### Point defects in crystals that contain gallium: change in volume per atom and distance to the site's neighbours

For 11 point defects in crystals that contain gallium, the change in volume per atom and distance to the site's neighbours listed here were obtained from calculations with PET-OMat-S+D3(BJ), carried out in UPET 0.3.1.

| crystal | crystal structure | defect | change in volume (%) | mean distance to neighbours (Å) |
|---|---|---|---|---|
| Al2Ga2GeO8 | C2/m | In-doped, cell of 26 atoms | 3.5 | 2.1465 |
| GaIn5N6 | P3m1 | 16.7% O | 1.7 | 2.2153 |
| GaInS2 | P-3m1 | 25% As | 2.6 | 2.4141 |
| GaAlAs2 | P3m1 | 16.7% Ge | 0.9 | 2.4480 |
| Ga2AsP | P3m1 | 25% S | 1.6 | 2.4817 |
| GaInSb2 | R3m | 14.3% Zn, −1.5% biaxial strain in the (0001) plane | -0.9 | 2.5974 |
| Ga3InSe4 | P3m1 | Cd-doped, cell of 48 atoms | -0.6 | 2.6223 |
| GaInAsP | P3m1 | Pb-doped, cell of 36 atoms | 0.9 | 2.6507 |
| AlGa4In3Se8 | P3m1 | 8.33% Hg | 0.5 | 2.7058 |
| Ga4Te3Se | P3m1 | Cd-doped, cell of 32 atoms | 0.2 | 2.7259 |
| Ga2TeSe | P-6m2 | Cd-doped, cell of 32 atoms | 0.7 | 2.7269 |

A tendency is apparent: the change in volume per atom is mostly smaller in those crystals where the distance to the site's neighbours is larger. Compare Cd-doped Ga2TeSe and GaInSb2 with 14.3% Zn: the distance to the site's neighbours is larger for Cd-doped Ga2TeSe (2.7269 Å against 2.5974 Å), whereas the change in volume per atom of Cd-doped Ga2TeSe is larger (0.7 % against -0.9 %). This does not follow the tendency. The values of change in volume per atom lie between -0.9 %, found for GaInSb2 with 14.3% Zn, and 3.5 %, found for In-doped Al2Ga2GeO8.